### The bulk modulus, Poisson's ratio and density of crystals of four elements

Here we collect 18 crystals of four elements and list their bulk modulus, Poisson's ratio and density. All values were calculated with PBEsol, using the unnamed code.

```
crystal               bulk modulus (GPa)  Poisson's ratio  density (g/cm³)
TiTaRuW (F-43m)                    247.6           0.3465           13.959
NbGaRhRu (P4mm)                    232.2           0.3492           10.543
NbV5CoRh (Pmm2)                    226.3           0.2970            7.967
YSc2GaN4 (I4/mmm)                  194.8           0.2405            5.414
CoNi2Mo2Si4 (P3m1)                 192.1           0.3454            6.456
TiTa3Al2C2 (P3m1)                  191.4           0.2239            9.941
Sr2HfGeO6 (Fm-3m)                  181.2           0.2523            7.077
Ti4Pt4SiGe3 (P-43m)                170.4           0.3269            9.847
ZrTaAlC (P-6m2)                    168.2           0.2324            8.408
ScGaCu2O4 (P-3m1)                  154.7           0.3498            5.410
Ni3PtSi4Ge4 (I4/mmm)               140.6           0.3764            7.210
ZnAg2SnS4 (I-42m)                   66.1           0.3696            4.927
In2Cu2Se3S (C2)                     66.1           0.3400            5.601
GaIn3As2P2 (Amm2)                   63.2           0.2855            5.126
Ga4GeSb2Te (I-42m)                  51.2           0.2528            5.473
Ca6Ge2SO (C2/m)                     50.2           0.2958            3.034
AlGa2InSb4 (Pmm2)                   49.9           0.2690            5.294
CsRbPb2Br6 (Pmn2_1)                 15.5           0.2978            5.178
```

- If we sort the table by bulk modulus, TiTaRuW comes out on top with 247.6 GPa and CsRbPb2Br6 at the bottom with 15.5 GPa.
- You will see that density and bulk modulus tend to rise together: where the density is higher, the bulk modulus is mostly higher as well.
- ZrTaAlC and YSc2GaN4 run against this: ZrTaAlC has the higher density (8.408 g/cm³ against 5.414 g/cm³), yet its bulk modulus is lower (168.2 GPa against 194.8 GPa).
- TiTa3Al2C2 and NbV5CoRh likewise do not follow the tendency. With 9.941 g/cm³, TiTa3Al2C2 has the higher density (compared with 7.967 g/cm³ for NbV5CoRh), but the bulk modulus of TiTa3Al2C2 is lower, 191.4 GPa as opposed to 226.3 GPa.